**Crystals with the Heusler structure: density, bulk modulus and lattice parameter a**

Listed here are 6 crystals with the Heusler structure with their density, bulk modulus and lattice parameter a. I obtained every value from WC calculations run in SIESTA 5.4.2.

```
crystal  density (g/cm³)  bulk modulus (GPa)  a (Å)
Cs2BrCl              4.5               21.00  8.286
Cs2IBr               4.7               15.01  8.740
LiPdSn2              7.7               79.19  6.725
ZrZnCu2              8.3              152.21  6.103
NaHg2Bi             10.7               45.77  7.322
HfZnCu2             11.0              152.96  6.068
```

As a rule, a higher density goes with a higher bulk modulus in this table, with some exceptions. The tendency does not hold for Cs2IBr and Cs2BrCl. Although Cs2IBr has the higher density, 4.7 g/cm³ compared with 4.5 g/cm³, its bulk modulus of 15.01 GPa is lower than the 21.00 GPa of Cs2BrCl. The density ranges from 4.5 g/cm³ for Cs2BrCl to 11.0 g/cm³ for HfZnCu2.